## Formation energy, band gap and density in crystals that contain gallium

Listed below are 9 crystals that contain gallium with their formation energy, band gap and density, as computed with PBE in VASP.

```
crystal,structure,formation energy (eV/atom),band gap (eV),density (g/cm³)
Al6GaAs6P,Imm2,-0.48,1.408,3.645
Al3Ga2Sb3As2,Cm,-0.24,0.339,4.451
Al2Ga3BN6,P3m1,-0.70,2.650,4.737
Sc3GaN4,Imma,-1.39,0.364,4.838
Ga7Sb3AsP3,R3,-0.26,0.418,4.888
Ga6BSb4As3,R3m,-0.09,0.000,5.275
AlGaBi2,R3m,0.04,0.000,6.390
Ga2Co3Ag3,Pmmm,0.15,0.000,9.120
Al2GaCo2Pt,Cmmm,-0.56,0.000,9.383
```

Crystals with a larger band gap generally have a lower density. Contrary to this tendency, the density of Ga7Sb3AsP3 (4.888 g/cm³) is higher than that of Al3Ga2Sb3As2 (4.451 g/cm³), even though the band gap of Ga7Sb3AsP3 (0.418 eV) is larger than that of Al3Ga2Sb3As2 (0.339 eV). The band gaps given here were calculated with PBE, which tends to yield values smaller than those measured.